## The maximum shift of a host atom and outward shift of the neighbours of indium vacancies from calculation

For 9 indium vacancies I computed the maximum shift of a host atom and outward shift of the neighbours with PBE. The calculations were carried out in VASP 6.6.1, and the table summarizes the results.

| crystal | crystal structure | defect | max. shift of a host atom (Å) | mean outward shift of neighbours (Å) |
|---|---|---|---|---|
| In3SbAsN | P3m1 | In vacancy (next to 1 As and 3 Sb), cell of 23 atoms | 0.548 | -0.48 |
| AlInSbP | R3m | In vacancy, cell of 27 atoms | 0.145 | -0.13 |
| GaInAg2S4 | I-4 | In vacancy, cell of 31 atoms | 0.227 | -0.07 |
| In2Ni3S2 | R-3m | In vacancy (8-fold site), cell of 27 atoms | 0.063 | 0.05 |
| Al3InN4 | P3m1 | In vacancy, cell of 31 atoms | 0.203 | 0.08 |
| ScAlInN3 | P3m1 | In vacancy, cell of 23 atoms | 0.121 | 0.10 |
| In2O3 | Ia-3 | In vacancy (site 1 of 2), cell of 39 atoms | 0.245 | 0.17 |
| AlIn5N6 | P3m1 | In vacancy (site 2 of 5), cell of 35 atoms | 0.268 | 0.21 |
| MgAlInO4 | R3m | In vacancy, cell of 27 atoms | 0.354 | 0.22 |

In this table I find no clear relation between the outward shift of the neighbours and the maximum shift of a host atom. In this set, the maximum shift of a host atom is largest for the In vacancy in In3SbAsN and smallest for the In vacancy in In2Ni3S2, at 0.548 Å and 0.063 Å respectively.